We report here the minimum direct gap and effective hole mass of 7 crystals of space group Cm, as calculated at the r2SCAN level in VASP. Prior to these calculations, all structures were relaxed with LDA. The mean atomic mass given in the table is derived from the composition alone and is not a result of the calculations.

```
crystal,mean atomic mass (u),minimum direct gap (eV),hole mass (mₑ)
Al2Cd3SiO8,39.1,1.6,4.0
In2Cd3GeO8,54.8,1.1,3.6
Ge4SN4O,39.5,3.3,2.1
In2Cd3SiO8,51.6,0.7,2.1
NaLaZr2O6,44.0,4.2,1.4
YSc3InN5,40.9,1.7,0.7
AlGa5AsP5,50.4,1.3,0.3
```

Al2Cd3SiO8 shows the largest effective hole mass (4.0 mₑ) and AlGa5AsP5 the smallest (0.3 mₑ). For the crystals in the table, the minimum direct gap and the effective hole mass appear to be unrelated.